### Gap between filled and empty levels and substitution energy of sulfur-doped crystals that contain tellurium

We report the gap between filled and empty levels and substitution energy of 8 sulfur-doped crystals that contain tellurium. The values were obtained from PBEsol calculations in GPAW.

| crystal | crystal structure | defect | gap between filled and empty levels (eV) | substitution energy (eV) |
|---|---|---|---|---|
| SbAs3Te4Se2 | Pm | S-doped, cell of 40 atoms | 0.000 | 0.12 |
| Zn3Cd2Te2Se3 | R3m | S-doped, cell of 30 atoms | 0.000 | -0.07 |
| InBi2SbTe6 | – | S-doped, sheet, cell of 20 atoms | 0.375 | -0.15 |
| Sc2Ge3Te3Se3 | C2/m | S-doped, cell of 33 atoms | 0.000 | -0.07 |
| Cd3TeSe2 | P2_1 | S-doped, cell of 24 atoms | 0.193 | -0.08 |
| Cd3HgTe4 | P-43m | S-doped, cell of 32 atoms | 0.248 | -0.24 |
| MgTe | wurtzite | S-doped, cell of 36 atoms | 2.277 | -0.98 |
| CdTe | wurtzite | S-doped, cell of 36 atoms | 0.635 | -0.33 |

There is a tendency for the gap between filled and empty levels to be smaller where the substitution energy is higher. The tendency does not hold for S-doped InBi2SbTe6 and S-doped Cd3HgTe4. Although S-doped InBi2SbTe6 has a higher substitution energy, -0.15 eV compared with -0.24 eV, its gap between filled and empty levels of 0.375 eV is larger than the 0.248 eV of S-doped Cd3HgTe4. A mean gap between filled and empty levels of 0.048 eV is found for the 4 crystals that contain selenium, while the other crystals average 0.884 eV.